# Films with (010) faces: mean nearest-neighbour distance and density of states near the Fermi level

The calculations cover 12 films with (010) faces. They were run with PBE in Quantum ESPRESSO. The table collects the resulting mean nearest-neighbour distance and density of states near the Fermi level.

```
crystal         crystal structure                     film  mean nearest-neighbour distance (Å)  DOS within 0.2 eV of the Fermi level (states/eV per atom)
Nb3CN2(010)                  Immm                    4.4 Å                               2.1541                                                       0.58
CoNiSiGe(010)              Pmc2_1                   11.8 Å                               2.2887                                                       0.39
MoP2(010)                  Cmc2_1                    5.6 Å                               2.2943                                                       0.59
TaVP2(010)                   Imm2                    9.9 Å                               2.4141                                                       0.61
NiPtGe2(010)               Pmc2_1                    6.1 Å                               2.4183                                                       0.63
Fe4Ni(010)                   Fmmm                    6.0 Å                               2.4504                                                       0.95
VSi(010)                     Amm2                    9.0 Å                               2.4758                                                       0.64
PtRu2(010)                   Immm                    7.6 Å                               2.6208                                                       1.47
Ta2ReW2Mo(010)                  –  14 Å, Re at the surface                               2.7046                                                       0.59
HgPd2Pt(010)                 C2/m                    5.8 Å                               2.7304                                                       1.28
NbW(010)                     Cmmm                    9.1 Å                               2.7423                                                       0.86
TaW(010)                     Cmmm                    9.2 Å                               2.7467                                                       0.83
```

The largest mean nearest-neighbour distance in the table is that of TaW(010). The smallest is that of Nb3CN2(010). The density of states near the Fermi level and the mean nearest-neighbour distance tend to go together. A higher density of states near the Fermi level mostly comes with a larger mean nearest-neighbour distance. One exception is PtRu2(010) against TaW(010). PtRu2(010) has the higher density of states near the Fermi level (1.47 states/eV per atom against 0.83 states/eV per atom). Yet its mean nearest-neighbour distance is smaller: 2.6208 Å against 2.7467 Å. Nb3CN2(010) and Ta2ReW2Mo(010) have nearly the same density of states near the Fermi level: 0.58 states/eV per atom and 0.59 states/eV per atom. Their mean nearest-neighbour distance differs clearly: 2.1541 Å against 2.7046 Å.